## Densities in a set of crystals of space group Pmma

The table below lists the densities of 10 crystals of space group Pmma, calculated with PBE in the unnamed code. Unlike the other columns, the mean atomic mass is derived from the formula alone and not from the calculations.

\begin{tabular}{lrr}
\hline
crystal & density (g/cm³) & mean atomic mass (u) \\
\hline
BaBe3H6 & 2.85 & 17.0 \\
TiAl & 3.82 & 37.4 \\
FeCl & 3.74 & 45.6 \\
Ge & 4.55 & 72.6 \\
CdSe & 5.07 & 95.7 \\
BeTl & 8.36 & 106.7 \\
IrAs & 13.96 & 133.6 \\
RbRe & 6.77 & 135.8 \\
ReW & 19.76 & 185.0 \\
Bi & 9.90 & 209.0 \\
\hline
\end{tabular}

Among the entries, ReW has the highest density, at 19.76 g/cm³, and BaBe3H6 has the lowest density, at 2.85 g/cm³. Crystals with a higher density tend to have a higher mean atomic mass as well, although the relation is not strict. The trend does not hold for all pairs. The density of TiAl is higher than that of FeCl (3.82 g/cm³ against 3.74 g/cm³), but its mean atomic mass is lower (37.4 u against 45.6 u).